## Computed substitution energy and density of states near the Fermi level across hafnium-doped crystals that contain molybdenum

For 8 hafnium-doped crystals that contain molybdenum, the table gives the substitution energy and density of states near the Fermi level. These are calculated values, obtained with PBEsol in VASP 6.6.1.

| crystal | crystal structure | defect | substitution energy (eV) | DOS within 0.4 eV of the Fermi level (states/eV per atom) |
|---|---|---|---|---|
| NbMoB4 | P6/mmm | Hf-doped, cell of 24 atoms | -0.88 | 0.372 |
| WMo2 | I4/mmm | Hf-doped, cell of 27 atoms | -0.57 | 0.558 |
| WMo7 | Im-3m | Hf-doped, cell of 32 atoms | -0.54 | 0.611 |
| W4Mo | Fmmm | Hf-doped, cell of 35 atoms | -0.24 | 0.487 |
| ZrMo2 | I4_1/amd | Hf-doped, −0.8% biaxial strain in the (001) plane, cell of 24 atoms | -0.10 | 0.617 |
| TiNb2Mo4 | Fmm2 | Hf-doped, cell of 28 atoms | 0.32 | 0.847 |
| TaMo | CsCl type | Hf-doped, cell of 32 atoms | 0.41 | 0.724 |
| Ta5W4Mo | P4/mmm | Hf-doped, cell of 40 atoms | 0.53 | 0.777 |

Looking down the table, you will see that a higher density of states near the Fermi level mostly comes with a higher substitution energy, although not in every case. Compare Hf-doped W4Mo with Hf-doped WMo2. The substitution energy is -0.24 eV for Hf-doped W4Mo and -0.57 eV for Hf-doped WMo2, so Hf-doped W4Mo has the higher substitution energy. Even so, its density of states near the Fermi level is lower: 0.487 states/eV per atom against 0.558 states/eV per atom. The density of states near the Fermi level spans a range from 0.372 states/eV per atom for Hf-doped NbMoB4 up to 0.847 states/eV per atom for Hf-doped TiNb2Mo4, which mark the lowest and highest values in the set. Only neutral defects are considered, and the energies assume atoms are exchanged with the pure elements.